The minimum optical phonon frequency, maximum zone-centre phonon frequency without LO shift and mean nearest-neighbour distance of 10 crystals of three elements were obtained from PET-MAD-S 1.6 calculations performed with UPET 0.3.1 and are collected in the table.

```
crystal	structure	min. optical phonon at Γ (cm⁻¹)	max. phonon at Γ, no LO shift (cm⁻¹)	mean nearest-neighbour distance (Å)
Ga2BN3	R3	162.0	949	1.712
Sc2GeTe	R-3m	111.2	250	2.796
CaCd3O4	Pm-3m	100.8	399	2.362
Zr3Hf3N8	Imm2	78.5	804	2.111
LiGa2Ge	Heusler	77.5	246	2.840
TaVSe5	Pm	56.0	358	2.409
Na6PN	P-6m2	54.2	303	2.626
MgWS4	P2/c	50.6	463	2.324
InAu4Ge	P-6m2	-38.5	147	2.782
GaInS2	I222	-54.2	360	2.544
```

Of all entries, Ga2BN3 has the highest maximum zone-centre phonon frequency without LO shift and InAu4Ge the lowest, with 949 cm⁻¹ and 147 cm⁻¹ respectively. Crystals with a larger mean nearest-neighbour distance tend to have a lower maximum zone-centre phonon frequency without LO shift. Sc2GeTe goes against this: its mean nearest-neighbour distance is larger than that of InAu4Ge (2.796 Å against 2.782 Å), yet its maximum zone-centre phonon frequency without LO shift is higher (250 cm⁻¹ against 147 cm⁻¹). A mean maximum zone-centre phonon frequency without LO shift of 685 cm⁻¹ is obtained for the 3 crystals that contain nitrogen, compared with 318 cm⁻¹ for the rest. Any negative frequency in the table is to be read as an imaginary frequency. It is taken to show that the structure, in this form, is not stable.